### Table of distance to the site's neighbours, change in volume per atom and maximum atomic spin moment for point defects in crystals that contain copper

The table lists the calculated distance to the site's neighbours, change in volume per atom and maximum atomic spin moment of 10 point defects in crystals that contain copper, obtained with r2SCAN+D3(BJ) in the unnamed code.

```
crystal,crystal structure,defect,mean distance to neighbours (Å),change in volume (%),max. spin moment of an atom (μB)
Cu2ZnSnS4,I-4,"Ru-doped, cell of 40 atoms",2.30,-0.1,1.166
Cu3PSe4,I-42m,"Mo-doped, cell of 40 atoms",2.39,0.8,0.856
Cu2ZnSnSe4,I-42m,"Re-doped, cell of 40 atoms",2.38,-1.4,0.601
Cu4O3,I4_1/amd,8.33% N,1.86,-0.5,0.575
AlCuSnO4,Imma,12.5% N,1.86,-0.1,0.352
ZnCu2SiS4,Pmn2_1,"Ga-doped, cell of 32 atoms",2.45,1.2,0.240
CdCu2SiS4,Pmn2_1,"Sb-doped, cell of 32 atoms",2.50,3.3,0.181
CuCSN,R3m,6.25% Cd,2.27,2.9,0.160
ZnCu2SiSe4,Pmn2_1,"Sb-doped, cell of 32 atoms",2.64,3.0,0.130
ScGaCu2O4,P-3m1,"Cd-doped, cell of 32 atoms",2.23,3.7,0.115
```

In most cases the change in volume per atom is smaller where the maximum atomic spin moment is larger. Although the maximum atomic spin moment of Ru-doped Cu2ZnSnS4 is larger than that of Re-doped Cu2ZnSnSe4 (1.166 μB against 0.601 μB), its change in volume per atom is larger (-0.1 % against -1.4 %). For the 3 crystals that contain tin, the mean maximum atomic spin moment is 0.706 μB, against 0.322 μB for the others. Cd-doped ScGaCu2O4 has the smallest maximum atomic spin moment (0.115 μB), and Ru-doped Cu2ZnSnS4 the largest (1.166 μB).